## Comparing crystals of space group C2/m that contain tin by formation energy and volume per atom

Below you will find 11 crystals of space group C2/m that contain tin. Their formation energy and volume per atom were calculated with PBE, and VASP 6.6.1 was the program used. Keep in mind that the mean atomic mass needs no calculation of this kind, since the formula already fixes it.

| crystal | formation energy (eV/atom) | volume per atom (Å³) | mean atomic mass (u) |
|---|---|---|---|
| Er2CoSn2 | −0.572 | 22.82 | 126.17 |
| Hf3Co2Cu2Sn4 | −0.202 | 18.24 | 114.12 |
| Ba3Li2Ni2Sn8 | −0.486 | 26.52 | 99.53 |
| Sn6Se5S | −0.428 | 27.30 | 94.93 |
| MgCo2Sn2S2 | −0.237 | 17.70 | 63.39 |
| HfMo2SnS8 | −0.710 | 21.84 | 62.13 |
| ZnAg2SnO4 | −1.027 | 14.08 | 57.98 |
| Ca2SnPbO6 | −1.964 | 13.81 | 50.21 |
| Mg2HfSn2O8 | −2.307 | 12.90 | 45.58 |
| Sr2TiSnO6 | −2.683 | 12.99 | 43.78 |
| Mg5SnO6 | −2.281 | 10.88 | 28.02 |

One trend stands out: when the formation energy is higher, the mean atomic mass is in most cases higher too. Exceptions do occur, such as MgCo2Sn2S2 compared with Er2CoSn2. With −0.237 eV/atom against −0.572 eV/atom, MgCo2Sn2S2 has the higher formation energy, but its mean atomic mass (63.39 u) is lower than that of Er2CoSn2 (126.17 u).

Looking down the column, Hf3Co2Cu2Sn4 has the highest formation energy in the table (−0.202 eV/atom), while Sr2TiSnO6 has the lowest (−2.683 eV/atom). If we average separately, the 5 crystals that contain oxygen reach a mean formation energy of −2.052 eV/atom, and the rest reach −0.439 eV/atom. Keep in mind that volumes from PBE usually come out slightly larger than measured, which makes the densities slightly too low.